## Change in volume per atom, maximum atomic spin moment, gap between filled and empty levels and distance to the site's neighbours for a set of point defects in crystals that contain cobalt

The change in volume per atom, maximum atomic spin moment, gap between filled and empty levels and distance to the site's neighbours of 6 point defects in crystals that contain cobalt were computed with GPAW, using PBEsol, and are shown in the following table.

```
crystal,crystal structure,defect,change in volume (%),max. spin moment of an atom (μB),gap between filled and empty levels (eV),mean distance to neighbours (Å)
Zn2Co3O8,P6_3mc,"Mg-doped, cell of 26 atoms",0.4,0.6,0.1,1.933
Al2CoO4,spinel,"Mn-doped, cell of 28 atoms",0.9,4.2,0.8,1.990
CoF2,P4_2/mnm,"Ni-doped, cell of 24 atoms",-0.6,2.6,0.2,2.007
CoCO3,R-3c,"In-doped, cell of 40 atoms",2.6,2.5,0.0,2.153
CoSi,P2_13,25% Al,2.7,0.2,0.0,2.553
Co4SiGe3,R3,"6.25% Fe, −1% biaxial strain in the (0001) plane",0.1,0.6,0.0,2.587
```

In most cases, the crystals with a larger gap between filled and empty levels are also those with a larger maximum atomic spin moment. One exception is Mg-doped Zn2Co3O8. Its gap between filled and empty levels is larger than that of In-doped CoCO3 (0.1 eV against 0.0 eV), and still its maximum atomic spin moment, at 0.6 μB, is smaller than that of In-doped CoCO3, at 2.5 μB.